Below are 18 films that contain oxygen. For each one the surface energy and mean nearest-neighbour distance were calculated with PET-MAD-S 1.6+D3(BJ), using UPET.

```
crystal          crystal structure    film  surface energy (J/m²)  mean nearest-neighbour distance (Å)
Sr2SO(11-20)                  R-3m   7.9 Å                    0.9                                2.498
Sr2TiO4(001)                I4/mmm   6.3 Å                    0.9                                2.152
Ba2LaNbO6(010)                C2/m   9.2 Å                    1.4                                2.150
SrBi2O6(11-20)               P-31m  11.2 Å                    1.2                                2.114
Ba2CaMoO6(110)               Fm-3m   6.0 Å                    1.2                                2.094
ScInCdO4(11-20)                R3m   6.8 Å                    1.3                                2.072
Sr2ZrTiO6(100)                I4/m   5.6 Å                    1.3                                2.014
HfO2(100)                 P4_2/nmc   3.6 Å                    1.3                                1.989
TaNO(001)                     C2/m   6.4 Å                    1.4                                1.930
NbAlO4(100)                   C2/m  11.7 Å                    1.7                                1.858
HfGeO4(100)                  I-4m2   5.8 Å                    1.1                                1.850
AlGaO3(100)                   C2/m  15.7 Å                    1.2                                1.829
CaLi2SiO4(100)               I-42m   5.0 Å                    1.3                                1.769
GeO2(100)                 P4_12_12   5.0 Å                    0.7                                1.749
Al2O3(0001)                   R-3c   4.3 Å                    2.2                                1.734
LiAlO2(001)               P4_12_12   4.7 Å                    2.0                                1.728
KClO4(001)                    Pnma   3.6 Å                    0.2                                1.664
SiO2(101)                 P4_12_12  12.3 Å                    0.8                                1.611
```

Sort the crystals by surface energy. The mean nearest-neighbour distance then rises and falls without a clear trend. Of all the crystals, Sr2SO(11-20) has the largest mean nearest-neighbour distance. It is 2.498 Å. At the other end stands SiO2(101), with 1.611 Å.